Listed below are 15 crystals of space group I-4m2 with their elastic constant C13 and elastic constant C12, as calculated with PET-OMat-S in UPET 0.3.1.

| crystal | C13 (GPa) | C12 (GPa) |
|---|---|---|
| Ga2InBi3 | 27 | 16 |
| Ga2TlSb3 | 30 | 17 |
| GaIn2Sb2As | 32 | 18 |
| Ga2TlP3 | 46 | 22 |
| Ga2TlAs3 | 41 | 24 |
| Ga3As2N | 54 | 26 |
| MgHg4S5 | 44 | 28 |
| TiSi2C3 | 126 | 40 |
| Si4Ge2SnC3 | 88 | 67 |
| ZrHfO4 | 132 | 100 |
| TiNbCoSi2 | 107 | 117 |
| TaAlGa2 | 59 | 128 |
| NbAl2Ni | 100 | 136 |
| CoNi2Pd | 136 | 143 |
| FeCo2Ni | 154 | 149 |

FeCo2Ni showed the highest elastic constant C12 in the table (149 GPa), while the lowest elastic constant C12, 16 GPa, was found for Ga2InBi3. A higher elastic constant C13 mostly went together with a higher elastic constant C12. Not every crystal followed this tendency. TiSi2C3, with an elastic constant C13 of 126 GPa, had a higher elastic constant C13 than TaAlGa2 (59 GPa), yet its elastic constant C12 of 40 GPa was lower than the 128 GPa of TaAlGa2. The tendency did not hold for ZrHfO4 and NbAl2Ni either. Of the two, ZrHfO4 had the higher elastic constant C13 (132 GPa, against 100 GPa for NbAl2Ni), and yet the elastic constant C12 of ZrHfO4, 100 GPa, was lower than the 136 GPa of NbAl2Ni. Divided into the 3 crystals that contain nickel and the remaining ones, the table gave mean values of elastic constant C12 of 143 GPa and 50 GPa. In the series Ga2TlP3 22 GPa, Ga2TlAs3 24 GPa, Ga2TlSb3 17 GPa, replacing one element by the next down the same group did not shift the elastic constant C12 in a single direction.